Using VASP 6.6.1 with r2SCAN+D3(BJ), the band gap, density and volume per atom were calculated for 16 crystals of two elements. The table below shows what came out. Unlike the other columns, the mean atomic mass needs no calculation of this kind. We can work it out from the formula alone.

```
crystal              mean atomic mass (u)  band gap (eV)  density (g/cm³)  volume per atom (Å³)
MgF2 (rutile)                       20.77          8.176            3.247                10.622
SiO2 (P3_121)                       20.03          6.678            2.693                12.347
Na2O (antifluorite)                 20.66          2.781            2.550                13.455
TeO2 (P4_12_12)                     53.20          3.436            6.082                14.525
BeSe (P-3m1)                        43.99          3.439            4.000                18.264
LiBr (rock salt)                    43.42          6.160            3.664                19.680
MgSe2 (Pa-3)                        60.75          2.090            4.578                22.035
TiCl4 (P2/c)                        37.93          2.706            2.573                24.481
ScCl3 (R-3)                         37.83          4.120            2.460                25.535
HfCl3 (P6_3/mcm)                    71.21          0.000            4.628                25.552
Cd3As2 (P4_2/nmc)                   97.41          0.000            6.301                25.671
CaPb3 (Cu3Au type)                 165.42          0.000            9.470                29.007
SiTe2 (Ibam)                        94.43          0.416            4.518                34.708
SiTe2 (C2/c)                        94.43          0.539            4.516                34.724
SI2 (rutile)                        95.29          1.163            4.160                38.033
BaI2 (P-62m)                       130.38          3.428            5.187                41.737
```

There is a tendency in the table: where the volume per atom is larger, the mean atomic mass is usually higher as well. It is a tendency, not a strict law, so some crystals may not follow it. ScCl3 does not follow this pattern. Its volume per atom of 25.535 Å³ is larger than the 14.525 Å³ of TeO2, yet its mean atomic mass, 37.83 u, is lower than that of TeO2 (53.20 u).